Below are density of states near the Fermi level and defect formation energy of 10 point defects in crystals that contain silver. They come from PBEsol calculations run in Quantum ESPRESSO.

| crystal | crystal structure | defect | DOS within 0.4 eV of the Fermi level (states/eV per atom) | defect formation energy (eV) |
|---|---|---|---|---|
| Ag2F | CdI2 type | Ag vacancy, cell of 26 atoms | 0.117 | 0.704 |
| Ag3AsO4 | P-43n | Xe interstitial, cell of 33 atoms | 0.214 | 3.469 |
| Sc2TiAgN4 | P-6m2 | Ti vacancy, cell of 31 atoms | 0.311 | 7.566 |
| Cu3Ag | Cu3Au type | Ag vacancy, cell of 31 atoms | 0.313 | 1.219 |
| AgPd2Sn2 | P3m1 | Pd vacancy (next to 3 Ag, 3 Pd and 5 Sn), cell of 29 atoms | 0.341 | 0.843 |
| FeAgO2 | R-3m | Fe vacancy, cell of 27 atoms | 0.564 | 1.815 |
| LiAgIr2O6 | R3 | Li vacancy, cell of 39 atoms | 0.678 | 3.620 |
| LaAg2 | cubic Laves | Ag interstitial, cell of 25 atoms | 0.735 | 1.302 |
| Ti2Ag | I4/mmm | Ti-on-Ag antisite, +2% biaxial strain in the (001) plane, cell of 27 atoms | 0.885 | 0.601 |
| ScAg | CsCl type | Sc vacancy, cell of 31 atoms | 0.923 | 2.163 |

Knowing the density of states near the Fermi level of a crystal here says little about its defect formation energy. The defect energies refer to the pure elements as the source and sink of atoms. The defects carry no charge.